**Data on crystals that contain antimony: Young's modulus and transverse speed of sound**

This table collects the calculated Young's modulus and transverse speed of sound of 18 crystals that contain antimony. All values come from PBEsol calculations carried out in GPAW.

```
crystal            structure  Young's modulus (GPa)  transverse speed of sound (km/s)
LiBeSb                P4/nmm                     59                             2.318
Li6BiSb               P4/mmm                     60                             2.412
ScPtSb          half-Heusler                    152                             2.476
Al4SbAs2P                 Pm                     95                             3.223
Be2SiSnSb2As2             P1                    102                             2.858
NaLi5Sb2                P3m1                     50                             2.645
Al8SbAs7                Pmm2                     96                             3.157
Al2In2SbP3              Amm2                     86                             2.819
CaCd2Sb2               P-3m1                     52                             1.798
MgZn2Al3Sb3Te3            Cm                     61                             2.252
AlIn3Sb4                Pmm2                     59                             2.060
ZnSiSbAs          I2_12_12_1                     92                             2.715
Ru3Sb             Cu3Au type                    201                             2.489
Li6BiSb                 Pmmn                     60                             2.407
RuSbAs                Pmn2_1                    235                             3.295
NaSnSb                P6_3mc                     32                             1.638
In3Sb2P                 Imm2                     62                             2.087
CaSbAsO6                P312                    151                             3.463
```

Where the transverse speed of sound is higher, the Young's modulus is generally higher too. One departure from the tendency involves NaLi5Sb2 and In3Sb2P. Although NaLi5Sb2 has the higher transverse speed of sound of the two, at 2.645 km/s against 2.087 km/s, its Young's modulus of 50 GPa is lower than the 62 GPa of In3Sb2P. The values of transverse speed of sound span the interval between NaSnSb, with 1.638 km/s, and CaSbAsO6, with 3.463 km/s.